This table lists density of states near the Fermi level and work function for 11 films with (111) faces, all calculated with PBEsol in PySCF 2.15.1.

| crystal | crystal structure | film | DOS within 0.2 eV of the Fermi level (states/eV per atom) | work function (eV) |
|---|---|---|---|---|
| Pd(111) | fcc | 13.4 Å | 2.192 | 5.3 |
| Pt(111) | – | 14 Å, Pt at the surface | 1.863 | 5.9 |
| Ir(111) | fcc | 6.6 Å | 1.292 | 2.0 |
| Mo(111) | bcc | 6.3 Å | 1.047 | 4.1 |
| W(111) | – | 7 Å, W at the surface | 0.903 | 4.4 |
| GdPt3(111) | Cu3Au type | 11.8 Å | 0.899 | 4.3 |
| Cd3Pd(111) | – | 7 Å, Cd at the surface | 0.431 | 4.4 |
| Al3Rh(111) | Cu3Au type | 8.9 Å | 0.390 | 4.6 |
| Cu(111) | fcc | 10.3 Å | 0.313 | 5.0 |
| Au(111) | – | 13 Å, Au at the surface | 0.262 | 5.1 |
| LaB6(111) | Pm-3m | 9.5 Å | 0.075 | 4.3 |

Between work function and density of states near the Fermi level there's no clear relation in this table.